### Crystals that contain cadmium: computed shear modulus, maximum zone-centre phonon frequency without LO shift and elastic constant C11

This memo covers 10 crystals that contain cadmium. For each one the table gives shear modulus, maximum zone-centre phonon frequency without LO shift and elastic constant C11, as calculated with PET-OMat-S in UPET 0.3.1.

```
crystal      structure  shear modulus (GPa)  max. phonon at Γ, no LO shift (cm⁻¹)  C11 (GPa)
Cs5Cd2As3       I4/mmm                    8                                   127         23
CdW6SnSe6          P-6                   21                                   231         43
CdTe          wurtzite                   13                                   134         51
CdSnTe3            R3m                   11                                   149         59
ZnCd2Te2Se       I-4m2                   16                                   178         65
ZnCd3N           Pm-3m                   10                                   335         72
Cd3Cu7Ag2        P-4m2                   29                                   192        118
GaCd4Ni5          P4/m                   25                                   232        168
Cd2Fe3Ni3C2       P4mm                   68                                   610        287
Cd2Fe3Co3C2       P4mm                   80                                   606        308
```

The maximum zone-centre phonon frequency without LO shift is highest for Cd2Fe3Ni3C2, at 610 cm⁻¹, and lowest for Cs5Cd2As3, at 127 cm⁻¹. In most cases a higher maximum zone-centre phonon frequency without LO shift goes along with a higher elastic constant C11. CdW6SnSe6 and CdSnTe3 are a case where it does not hold. CdW6SnSe6 has 231 cm⁻¹ for maximum zone-centre phonon frequency without LO shift and CdSnTe3 has 149 cm⁻¹, yet the elastic constant C11 of CdW6SnSe6 is lower, at 43 GPa against 59 GPa. For CdW6SnSe6 and GaCd4Ni5 the maximum zone-centre phonon frequency without LO shift is almost equal (231 cm⁻¹ vs. 232 cm⁻¹), whereas the elastic constant C11 is clearly different (43 GPa vs. 168 GPa). Taking the 3 crystals that contain tellurium as one group, their mean maximum zone-centre phonon frequency without LO shift is 154 cm⁻¹, while the rest of the table averages 333 cm⁻¹.

As usual with this kind of calculation, it is not clear that every crystal here can be made. Some exist only on paper.